Listed below are 12 crystals of space group P-3m1 together with their density and maximum zone-centre phonon frequency without LO shift. These values were obtained from PET-OMAD-S calculations in UPET.

```
crystal    density (g/cm³)  max. phonon at Γ, no LO shift (cm⁻¹)
Sr2CaSe3              4.44                                 226.8
SiGe5                 4.87                                 382.8
SrGa2H2               5.07                                1314.2
Ti2VC2N               5.51                                 704.8
CaMg2Bi2              5.71                                 231.1
ZrTiMo4N6             8.35                                 956.5
Al3Pt2                9.87                                 345.1
ZrHf2C2N             11.09                                 643.5
Hf2TiN3              11.55                                 559.5
ZrTa2C3              11.83                                 676.6
Ta3SiB2              12.13                                 657.1
Hf8Mo4CN3            12.71                                 607.4
```

The highest density in the table belongs to Hf8Mo4CN3 (12.71 g/cm³). The lowest belongs to Sr2CaSe3 (4.44 g/cm³). From these data, no systematic connection between maximum zone-centre phonon frequency without LO shift and density can be identified.